### Minimum direct gaps of crystals of space group P-6m2: calculated values

Calculations with vdW-DF2 in SIESTA gave the minimum direct gaps shown below for 6 crystals of space group P-6m2. Before these calculations, all structures had been relaxed with PBE+D3(BJ). The column for mean atomic mass follows directly from each formula and involves no calculation of the crystal.

| crystal | minimum direct gap (eV) | mean atomic mass (u) |
|---|---|---|
| WMoO4 | 1.32 | 57.3 |
| Al2GaBN4 | 2.12 | 23.8 |
| Ga2SeS | 0.94 | 62.6 |
| InSe | 0.20 | 96.9 |
| AlB7N8 | 2.78 | 13.4 |
| GaTe | 0.30 | 98.7 |

AlB7N8 has the largest minimum direct gap in the table, 2.78 eV, and InSe the smallest, 0.20 eV. Most crystals with a higher mean atomic mass show a smaller minimum direct gap. GaTe departs from the tendency relative to InSe: a higher mean atomic mass (98.7 u against 96.9 u) with a larger minimum direct gap (0.30 eV against 0.20 eV).